For this screening we calculated the minimum direct gap and mean nearest-neighbour distance of 7 crystals of space group R-3m using LDA as implemented in GPAW, and the results are collected in the table.

| crystal | minimum direct gap (eV) | mean nearest-neighbour distance (Å) |
|---|---|---|
| RbLaF4 | 6.594 | 2.398 |
| KYS2 | 2.727 | 2.807 |
| Mg2SeS | 2.676 | 2.613 |
| NaInO2 | 2.261 | 2.235 |
| Na4HgP2 | 1.123 | 2.646 |
| GaP | 1.108 | 2.282 |
| NaBiSe2 | 1.102 | 2.926 |

Across this set, knowing the mean nearest-neighbour distance of a crystal says little about its minimum direct gap.